## Crystals of space group Pm that contain sulfur: minimum direct gaps

For 9 crystals of space group Pm that contain sulfur, the minimum direct gaps were calculated with PBE in GPAW and collected in the table below. Before these calculations, all structures had been relaxed using PBEsol. The mean atomic mass was not a calculated result. It followed directly from the chemical formula.

\begin{tabular}{lrr}
\hline
crystal & mean atomic mass (u) & minimum direct gap (eV) \\
\hline
Al4SeS3 & 35.38 & 2.0 \\
Zn4SeS3 & 54.58 & 2.0 \\
Zn3CdS4 & 54.60 & 1.8 \\
ZnBe3SO3 & 21.56 & 1.5 \\
In4SeS3 & 79.30 & 1.5 \\
MgCd5Se3S3 & 76.62 & 1.0 \\
Cd4SeS3 & 78.10 & 1.0 \\
Cd4Se3S & 89.83 & 0.7 \\
Cd3HgSeS3 & 89.12 & 0.5 \\
\hline
\end{tabular}

Crystals with a larger minimum direct gap tended to have a lower mean atomic mass. Compared with ZnBe3SO3, Zn4SeS3 had a larger minimum direct gap, 2.0 eV against 1.5 eV, but a higher mean atomic mass, 54.58 u against 21.56 u, contrary to the tendency. A mean minimum direct gap of 1.0 eV was found for the 5 crystals that contain cadmium, compared with 1.8 eV for the remainder.